For 8 point defects in crystals that contain sulfur, the maximum atomic spin moment and gap between filled and empty levels were determined by calculation. The method was r2SCAN and the code was Quantum ESPRESSO. Structural relaxation was carried out beforehand at the PBEsol level.

```
crystal    crystal structure                             defect  max. spin moment of an atom (μB)  gap between filled and empty levels (eV)
Li3BS3                  Pnma         Si-doped, cell of 28 atoms                             0.194                                      1.74
CsCSN                   Pnma          B-doped, cell of 32 atoms                             0.301                                      0.99
Li2NbAgS4              P-42m                           12.5% Br                             0.380                                      0.63
KYSO                    Pmm2  Y-on-K antisite, cell of 32 atoms                             0.002                                      0.32
LiCrS2                  C2/m         Ti-doped, cell of 32 atoms                             2.800                                      0.00
Na3LiS4                 P3m1                            12.5% N                             0.485                                      0.00
Cs2MnS2                 Ibam                              25% P                             3.964                                      0.00
Sc2SO2              P6_3/mmc                             25% Ti                             0.694                                      0.00
```

Values of the maximum atomic spin moment range from 0.002 μB for the Y-on-K antisite in KYSO to 3.964 μB for Cs2MnS2 with 25% P. A larger gap between filled and empty levels is, for the most part, accompanied by a smaller maximum atomic spin moment. One exception is B-doped CsCSN relative to the Y-on-K antisite in KYSO. The gap between filled and empty levels is 0.99 eV for B-doped CsCSN and 0.32 eV for the Y-on-K antisite in KYSO, but the maximum atomic spin moment of B-doped CsCSN, 0.301 μB, is larger than the 0.002 μB of the Y-on-K antisite in KYSO.